Distance to the site's neighbours and substitution energy across chromium-doped crystals

Here we have 9 chromium-doped crystals, and for each one the table lists the distance to the site's neighbours and substitution energy, all calculated with MACE-MPA-0 in MACE 0.3.16.

```
crystal  crystal structure                      defect  mean distance to neighbours (Å)  substitution energy (eV)
Mo3Te4                 R-3  Cr-doped, cell of 28 atoms                            2.739                     0.499
MnGaCo2            Heusler  Cr-doped, cell of 32 atoms                            2.471                     0.631
WSi2                I4/mmm  Cr-doped, cell of 27 atoms                            2.582                     0.411
NiSbSe               P2_13  Cr-doped, cell of 24 atoms                            2.591                     0.710
Ti2ReB2             P4/mbm  Cr-doped, cell of 30 atoms                            2.575                     0.874
SiC                 P6_3mc  Cr-doped, cell of 48 atoms                            1.921                     2.687
Fe6PdPt             P4/mmm  Cr-doped, cell of 32 atoms                            2.641                     0.118
NbN                WC type  Cr-doped, cell of 36 atoms                            2.228                     1.859
Co                     fcc  Cr-doped, cell of 27 atoms                            2.490                     0.480
```

Of all the crystals here, Cr-doped SiC gives the highest substitution energy, 2.687 eV, and Cr-doped Fe6PdPt the lowest substitution energy, 0.118 eV. Broadly, crystals with a larger distance to the site's neighbours have a lower substitution energy, though not every pair follows this. Not every pair fits. With 2.591 Å, Cr-doped NiSbSe has a larger distance to the site's neighbours than Cr-doped Co (2.490 Å), and still its substitution energy of 0.710 eV is higher than that of Cr-doped Co, 0.480 eV.